Crystals that contain tantalum: volume per atom and density

For 17 crystals that contain tantalum, the volume per atom and density were calculated with SevenNet-0, using SevenNet, and are collected in the table that follows. It should be kept in mind that the mean atomic mass follows from the formula alone and is not a computed result.

```
crystal                   volume per atom (Å³)  mean atomic mass (u)  density (g/cm³)
Ta2V2Si4AsP3 (I4mm)                       14.6                  62.0             7.06
Y2TaNbO8 (P1)                             12.4                  48.3             6.49
Ta4CN3 (Cmmm)                             11.0                  97.2            14.70
KTaO3 (cubic perovskite)                  13.1                  53.6             6.80
TiTaCo2Rh2Ru2 (Pmmm)                      13.7                  94.3            11.39
BaTa2Al2Pb3O12 (I4mm)                     12.7                  68.3             8.91
TaAg2SbO6 (R-3)                           12.4                  61.4             8.20
TaSn2SbO6 (I4/m)                          14.7                  63.6             7.20
Li2TaNbS6 (R-3)                           19.0                  48.0             4.21
Ta2Se5 (Cmmm)                             29.4                 108.1             6.10
TaNbSi2 (R-3m)                            16.7                  82.5             8.20
HfTaN2 (P-6)                              12.1                  96.9            13.31
TaMoC2 (P-3m1)                            11.2                  75.2            11.12
TaWN2 (P-6)                               11.0                  98.2            14.76
TaSiGe (I4mm)                             15.9                  93.9             9.81
HfTiTaCo9 (P4mm)                          12.2                  78.1            10.66
Hf6TaC7 (R-3m)                            12.4                  95.4            12.82
```

The density and the volume per atom tend to move in opposite directions: where the density is higher, the volume per atom is mostly smaller. One exception is TaSiGe. Its density of 9.81 g/cm³ exceeds the 6.49 g/cm³ of Y2TaNbO8, while its volume per atom, at 15.9 Å³, is larger than that of Y2TaNbO8, at 12.4 Å³. TaSiGe is the denser of the two, although it has the larger volume per atom. The reason is that its atoms are heavier on average, 93.9 u against 48.3 u for Y2TaNbO8. Since density is the mean atomic mass divided by the volume per atom, this accounts fully for the difference.